**Calculated density, volume per atom and band gap of crystals that contain germanium**

Table 1 gives calculated values of density, volume per atom and band gap for 9 crystals that contain germanium. The calculations used PBE+U and were run in Quantum ESPRESSO. Mean atomic masses are fixed by the composition. They do not depend on the calculations.

| crystal | density (g/cm³) | volume per atom (Å³) | band gap (eV) | mean atomic mass (u) |
|---|---|---|---|---|
| TiGe2O6 (C222) | 2.93 | 18.197 | 3.988 | 32.1 |
| Li2TiGeO5 (P4/nmm) | 3.52 | 11.228 | 3.769 | 23.8 |
| HfGeO4 (P2/c) | 6.95 | 12.553 | 3.345 | 52.5 |
| Hf2TiGeO8 (P2) | 6.53 | 12.825 | 3.317 | 50.5 |
| HfTiSiGeO8 (I-4m2) | 5.71 | 11.021 | 2.796 | 37.9 |
| Ti2GePbO6 (I4mm) | 5.59 | 14.002 | 2.147 | 47.2 |
| HfGeO4 (Cmmm) | 7.70 | 11.325 | 1.537 | 52.5 |
| ZrGeO4 (Cmmm) | 5.50 | 11.457 | 1.334 | 38.0 |
| ZrGeO4 (P-4m2) | 5.72 | 11.027 | 0.989 | 38.0 |

- Crystals with a higher mean atomic mass tend to have a higher density.
- Ti2GePbO6 runs against this tendency when compared with ZrGeO4 (P-4m2). Its mean atomic mass is higher, with 47.2 u as opposed to 38.0 u. Its density, however, is lower, with 5.59 g/cm³ as opposed to 5.72 g/cm³.
- Two quantities fix the density: mean atomic mass and volume per atom. The density is the first divided by the second. For mass in u and volume in Å³, the factor 1.6605 gives g/cm³.
- Of the crystals listed, HfGeO4 (Cmmm) has the highest density, at 7.70 g/cm³. The lowest density belongs to TiGe2O6, at 2.93 g/cm³.
- The mean density is 6.72 g/cm³ over the 4 crystals that contain hafnium. Over all other crystals it is 4.65 g/cm³.

Not every crystal considered here is known to be producible. Calculations of this type cannot decide that question, and some of the crystals exist only in theory.